Computed electron affinity, minimum direct gap and ionisation energy of films that contain selenium

The data set covers 10 films that contain selenium. For each crystal it gives electron affinity, minimum direct gap and ionisation energy, calculated with PBE using VASP. Geometries were taken from a PBEsol relaxation done beforehand.

```
crystal            crystal structure    film  electron affinity (eV)  minimum direct gap (eV)  ionisation energy (eV)
Ga2Se3(010)                       Cc  17.5 Å                     4.0                      1.3                   5.335
Sn5Se4S(11-20)                  R-3m   8.4 Å                     3.8                      0.8                   4.491
Be3CdSeS3(11-20)                 R3m   9.0 Å                     3.6                      2.1                   5.356
Sn3Se2S(10-10)                 P-3m1  10.8 Å                     4.2                      0.2                   4.468
GeSnTeSe(11-20)                  R3m   8.3 Å                     4.0                      0.7                   4.605
GaInTl2Se4(110)                 P2/m  17.0 Å                     4.4                      0.3                   4.624
SnPb4TeSe4(11-20)                R3m   6.5 Å                     4.0                      0.6                   4.404
Ge2SnSe3(11-20)                 P3m1   4.0 Å                     3.8                      1.3                   4.784
SnPb4Se5(010)                   R-3m   4.3 Å                     3.3                      1.4                   4.597
Pb6Te3Se2S(010)                 C2/m  19.9 Å                     4.2                      0.5                   4.587
```

The electron affinity ranges from 3.3 eV for SnPb4Se5(010) to 4.4 eV for GaInTl2Se4(110). Where the minimum direct gap is larger, the electron affinity is usually smaller. Compare Ga2Se3(010) with Sn5Se4S(11-20). The minimum direct gap of Ga2Se3(010), 1.3 eV, is larger than the 0.8 eV of Sn5Se4S(11-20). The electron affinity of Ga2Se3(010), 4.0 eV, is larger than the 3.8 eV of Sn5Se4S(11-20). This goes against the tendency.